**Density and lattice parameter a of crystals with the cubic perovskite structure**

We calculated the density and lattice parameter a of 12 crystals with the cubic perovskite structure. The method was PET-MAD-S 1.6. The program was UPET. The results are collected in the table below. One column is different from the others. The mean atomic mass comes from the formula, not from the calculations.

| crystal | density (g/cm³) | mean atomic mass (u) | a (Å) |
|---|---|---|---|
| LiPbBr3 | 3.68 | 90.8 | 5.894 |
| CsSnBr3 | 4.13 | 98.3 | 5.824 |
| CaLiBr3 | 2.66 | 57.3 | 5.635 |
| LiHgCl3 | 3.60 | 62.8 | 5.250 |
| CsSrF3 | 4.26 | 55.5 | 4.763 |
| LaYO3 | 5.85 | 55.2 | 4.278 |
| KPdF3 | 4.40 | 40.5 | 4.243 |
| SrTaO3 | 8.06 | 63.3 | 4.026 |
| MoPbO3 | 9.19 | 70.2 | 3.989 |
| CaMoO3 | 5.05 | 36.8 | 3.927 |
| LiSrH3 | 2.95 | 19.5 | 3.801 |
| CaLiF3 | 3.42 | 20.8 | 3.696 |

Which crystal has the largest lattice parameter a? The answer is LiPbBr3, with 5.894 Å. The smallest lattice parameter a is found for CaLiF3, with 3.696 Å. There is a tendency in the table. Crystals with a higher mean atomic mass generally show a larger lattice parameter a. It holds for most crystals, but not necessarily for all.

Not every crystal follows this trend. Compare MoPbO3 with CsSrF3. MoPbO3 has the higher mean atomic mass of the two, 70.2 u against 55.5 u. Yet its lattice parameter a is smaller, 3.989 Å against 4.763 Å. The table contains 3 crystals that contain bromine. For these, the mean lattice parameter a comes to 5.784 Å. For all others it comes to 4.219 Å. Look at LiHgCl3 and SrTaO3. They nearly share the same mean atomic mass: 62.8 u against 63.3 u. But the lattice parameter a of LiHgCl3 is 5.250 Å, while that of SrTaO3 is 4.026 Å.